### Point defects in crystals that contain nitrogen and their calculated gap between filled and empty levels and maximum atomic spin moment

For 16 point defects in crystals that contain nitrogen, the gap between filled and empty levels and maximum atomic spin moment given below were obtained from PBE calculations performed in VASP. Geometries were taken from a prior relaxation with PBEsol.

| crystal | crystal structure | defect | gap between filled and empty levels (eV) | max. spin moment of an atom (μB) |
|---|---|---|---|---|
| BaSrBrN | R3m | C-doped, cell of 28 atoms | 0.308 | 0.31 |
| Si3N4 | P31c | Si vacancy (site 2 of 2), cell of 27 atoms | 0.000 | 0.60 |
| LaN3O6 | R3m | 16.7% C | 1.096 | 0.31 |
| Al2GaN3 | P3m1 | Al vacancy (site 4 of 4), cell of 47 atoms | 0.000 | 0.44 |
| YScIn2N4 | Pmmm | N interstitial, cell of 33 atoms | 0.000 | 0.22 |
| Ge3Sn3N8 | Pm | Ge vacancy (site 1 of 3), cell of 27 atoms | 0.000 | 0.68 |
| Y2ScAlN4 | R3m | C-doped, cell of 32 atoms | 0.000 | 0.26 |
| SiGeN2O | P2_1 | 16.7% B | 0.083 | 0.25 |
| HfSi4GeN8 | Pm | Si vacancy (site 2 of 4), cell of 41 atoms | 0.000 | 0.77 |
| B3P2N | Cmc2_1 | O-doped, cell of 48 atoms | 0.197 | 0.26 |
| ScAl3N4 | Pm | 6.25% Si | 0.192 | 0.20 |
| HfGe2N4 | R3m | Hf vacancy (6-fold site), cell of 27 atoms | 0.000 | 0.00 |
| B3PC6N2 | P1 | O-doped, cell of 48 atoms | 0.306 | 0.31 |
| ScAl7N8 | Cm | 7.14% Hg | 0.108 | 0.18 |
| GaIn5N6 | P3m1 | In vacancy (site 2 of 5), cell of 35 atoms | 0.000 | 0.48 |
| Ba3BiN | P6_3/mmc | 16.7% Al | 0.000 | 0.14 |

The table reveals no consistent connection between maximum atomic spin moment and gap between filled and empty levels. Among the entries, the largest maximum atomic spin moment belongs to the Si vacancy in HfSi4GeN8, at 0.77 μB, and the smallest to the Hf vacancy in HfGe2N4, at 0.00 μB.